### Calculated work function and net spin moment per atom for films with (100) faces

For 8 films with (100) faces we have calculated the work function and net spin moment per atom with PBE, and the runs were done in Quantum ESPRESSO 7.5. The results are tabulated below.

<table>
<tr><th>crystal</th><th>crystal structure</th><th>film</th><th>work function (eV)</th><th>net moment per atom (μB)</th></tr>
<tr><td>VMnO4(100)</td><td>Cmmm</td><td>9.5 Å</td><td>6.425</td><td>0.665</td></tr>
<tr><td>FeCl2(100)</td><td>rutile</td><td>14.9 Å</td><td>5.700</td><td>1.333</td></tr>
<tr><td>FeCoSi2(100)</td><td>P2_1</td><td>4.4 Å</td><td>4.496</td><td>0.500</td></tr>
<tr><td>Mn3P2Te(100)</td><td>–</td><td>8 Å, Te at the surface</td><td>4.463</td><td>1.255</td></tr>
<tr><td>Mn2FeSn(100)</td><td>Ama2</td><td>8.6 Å</td><td>4.346</td><td>2.212</td></tr>
<tr><td>NbVO4(100)</td><td>Imm2</td><td>8.0 Å</td><td>4.267</td><td>0.333</td></tr>
<tr><td>MnGeSn(100)</td><td>P4/nmm</td><td>4.3 Å</td><td>4.230</td><td>1.185</td></tr>
<tr><td>YMnAs2(100)</td><td>P4/nmm</td><td>5.8 Å</td><td>3.951</td><td>0.559</td></tr>
</table>

In this table there is no clear relation between net spin moment per atom and work function.